For this table we took 9 crystals of space group Pmmm and ran MACE-MPA-0 calculations in MACE to get their mean nearest-neighbour distance and density. The mean atomic mass column came from the formulas, not from the calculations.

```json
[
  {"crystal": "In3Ru2Pb", "mean nearest-neighbour distance (Å)": 2.785, "mean atomic mass (u)": 125.63, "density (g/cm³)": 9.34},
  {"crystal": "Hf4CO3", "mean nearest-neighbour distance (Å)": 2.240, "mean atomic mass (u)": 96.75, "density (g/cm³)": 13.39},
  {"crystal": "Mn2GaPt", "mean nearest-neighbour distance (Å)": 2.692, "mean atomic mass (u)": 93.67, "density (g/cm³)": 10.87},
  {"crystal": "ZrHf3AsC3", "mean nearest-neighbour distance (Å)": 2.348, "mean atomic mass (u)": 92.21, "density (g/cm³)": 10.60},
  {"crystal": "Lu2CoRhC2", "mean nearest-neighbour distance (Å)": 2.041, "mean atomic mass (u)": 89.30, "density (g/cm³)": 9.95},
  {"crystal": "ZrHfTi6O16", "mean nearest-neighbour distance (Å)": 1.976, "mean atomic mass (u)": 33.87, "density (g/cm³)": 5.00},
  {"crystal": "TiCrCN", "mean nearest-neighbour distance (Å)": 2.027, "mean atomic mass (u)": 31.47, "density (g/cm³)": 5.85},
  {"crystal": "MgZnO2", "mean nearest-neighbour distance (Å)": 2.132, "mean atomic mass (u)": 30.42, "density (g/cm³)": 5.08},
  {"crystal": "Mg2ZnO3", "mean nearest-neighbour distance (Å)": 2.134, "mean atomic mass (u)": 27.00, "density (g/cm³)": 4.56}
]
```

On the whole, mean atomic mass and mean nearest-neighbour distance moved together here. Where the mean atomic mass was higher, the mean nearest-neighbour distance was mostly larger. Take ZrHfTi6O16 and Mg2ZnO3. ZrHfTi6O16 had a higher mean atomic mass (33.87 u vs. 27.00 u) but a smaller mean nearest-neighbour distance (1.976 Å vs. 2.134 Å), which went against the trend. Of all the crystals, In3Ru2Pb had the largest mean nearest-neighbour distance, 2.785 Å, and ZrHfTi6O16 had the smallest mean nearest-neighbour distance, 1.976 Å.